### Mean nearest-neighbour distance and surface energy of films with (11-20) faces

Values of mean nearest-neighbour distance and surface energy were computed with PET-OMat-S in UPET for 11 films with (11-20) faces. They are listed below.

| crystal | crystal structure | film | mean nearest-neighbour distance (Å) | surface energy (J/m²) |
|---|---|---|---|---|
| Hf4C3N(11-20) | R-3m | 6.5 Å | 2.13 | 3.086 |
| TaMoN2(11-20) | P6_3/mmc | 5.8 Å | 2.07 | 2.125 |
| CoPtO2(11-20) | R-3m | 7.0 Å | 1.93 | 1.347 |
| Y2Pt2BiSb(11-20) | R3m | 4.7 Å | 2.72 | 0.977 |
| Si6SnC(11-20) | R3m | 3.8 Å | 2.15 | 0.810 |
| CaHfPN(11-20) | R3m | 3.5 Å | 2.23 | 0.725 |
| Ni2AsP(11-20) | P-6m2 | 3.5 Å | 2.23 | 0.596 |
| Al2GaAs2P(11-20) | P3m1 | 4.0 Å | 2.37 | 0.562 |
| In5As2P3(11-20) | R3m | 6.3 Å | 2.58 | 0.544 |
| Mg3TeSeS(11-20) | P3m1 | 6.4 Å | 2.52 | 0.386 |
| CdSe(11-20) | NiAs type | 4.1 Å | 2.78 | 0.038 |

The surface energy ranges from 0.038 J/m² for CdSe(11-20) to 3.086 J/m² for Hf4C3N(11-20). A larger mean nearest-neighbour distance usually goes together with a lower surface energy in this table.

This does not hold for Y2Pt2BiSb(11-20) and Ni2AsP(11-20): Y2Pt2BiSb(11-20) has the larger mean nearest-neighbour distance of the two, 2.72 Å compared with 2.23 Å, while its surface energy of 0.977 J/m² is higher than the 0.596 J/m² of Ni2AsP(11-20). Of the crystals in the table, 3 contain nitrogen. Their mean surface energy is 1.979 J/m², while that of the others is 0.657 J/m². Hf4C3N(11-20) and Si6SnC(11-20) differ little in mean nearest-neighbour distance (2.13 Å against 2.15 Å) but clearly in surface energy (3.086 J/m² against 0.810 J/m²).